Listed below are 11 point defects in crystals that contain oxygen. Their maximum gap near the Fermi level and maximum atomic spin moment were calculated in VASP 6.6.1 with HSE06. Before these calculations, all structures were relaxed with PBE.

```
crystal	crystal structure	defect	max. gap near the Fermi level (eV)	max. spin moment of an atom (μB)
Si2GeO6	C2	Al-doped, cell of 36 atoms	5.664	0.2
Ta3NbO10	Amm2	Ta vacancy (site 1 of 3), cell of 27 atoms	0.655	0.9
Rb2Sn2O3	R-3m	Sn vacancy, cell of 27 atoms	2.518	0.0
Si3GeO8	C2	Li interstitial, cell of 25 atoms	3.683	0.3
Mg3ZnO4	P-42m	Zn vacancy, −1% biaxial strain in the (001) plane, cell of 31 atoms	3.048	0.4
AlInO3	R32	25% Cd	2.980	0.1
TaInO4	P2/c	Ta vacancy, cell of 23 atoms	1.823	0.8
ZrHf3O8	I-42m	Li interstitial, cell of 25 atoms	4.537	0.7
GaInCu2O4	P-3m1	Cu vacancy, cell of 31 atoms	1.371	0.2
LiMnO2	Pmmn	Li interstitial, cell of 33 atoms	2.179	4.2
MgNiO2	R-3m	Ni vacancy, cell of 27 atoms	3.902	1.6
```

Maximum atomic spin moment ranges from 0.0 μB for the Sn vacancy in Rb2Sn2O3 to 4.2 μB for the Li interstitial in LiMnO2. In this table, maximum atomic spin moment does not follow maximum gap near the Fermi level in any clear way.